Computed density and band gap for crystals with the zinc-blende structure

Using VASP 6.6.1 with r2SCAN, I obtained the density and band gap of 13 crystals with the zinc-blende structure, listed in the table below.

| crystal | density (g/cm³) | band gap (eV) |
|---|---|---|
| CdS | 4.71 | 1.54 |
| AuBi | 10.42 | 0.00 |
| GaSb | 5.51 | 0.39 |
| SrTe | 3.46 | 3.23 |
| NaCl | 1.66 | 5.57 |
| LaBi | 5.73 | 1.50 |
| InSb | 5.57 | 0.02 |
| CuSb | 6.31 | 0.00 |
| HgTe | 7.66 | 0.00 |
| YSb | 4.19 | 1.74 |
| MnAs | 4.61 | 0.00 |
| KI | 2.21 | 4.47 |
| AgI | 5.50 | 1.79 |

Crystals with a larger band gap tend to have a lower density, although the trend is not without exceptions. For LaBi and MnAs, the trend is reversed: LaBi has the larger band gap of the two (1.50 eV and 0.00 eV), but the density of LaBi (5.73 g/cm³) is higher than that of MnAs (4.61 g/cm³).